**Calculated volume per atom, maximum atomic spin moment and band gap for crystals of four elements**

Below are 8 crystals of four elements. For each, volume per atom, maximum atomic spin moment and band gap were computed with optPBE-vdW in VASP.

| crystal | structure | volume per atom (Å³) | max. spin moment of an atom (μB) | band gap (eV) |
|---|---|---|---|---|
| CaCoNiGe2 | I-4m2 | 16.8 | 0.664 | 0.0 |
| CaCoNiSn2 | I-4m2 | 20.8 | 0.871 | 0.0 |
| CrCoCuS4 | P222 | 20.7 | 1.491 | 0.0 |
| Ba2LaRuO6 | R-3 | 16.0 | 1.977 | 0.3 |
| La2MnZnO6 | R-3 | 12.2 | 2.700 | 1.7 |
| CaLa2MnO6 | R-3 | 13.4 | 2.715 | 1.9 |
| La2MnCdO6 | R-3 | 13.3 | 2.719 | 1.8 |
| La2MnNiO6 | R-3 | 11.9 | 2.881 | 0.6 |

No crystal in the table exceeds La2MnNiO6 in maximum atomic spin moment, at 2.881 μB. None falls below CaCoNiGe2, at 0.664 μB. Maximum atomic spin moment and volume per atom run in opposite directions, as a rule. A larger maximum atomic spin moment mostly comes with a smaller volume per atom. CaCoNiSn2 breaks the tendency. With 0.871 μB, its maximum atomic spin moment is larger than the 0.664 μB of CaCoNiGe2. Its volume per atom of 20.8 Å³ is larger than the 16.8 Å³ of CaCoNiGe2. The crystals that contain lanthanum, 5 of them, have a mean maximum atomic spin moment of 2.598 μB. For those that do not, it is 1.009 μB.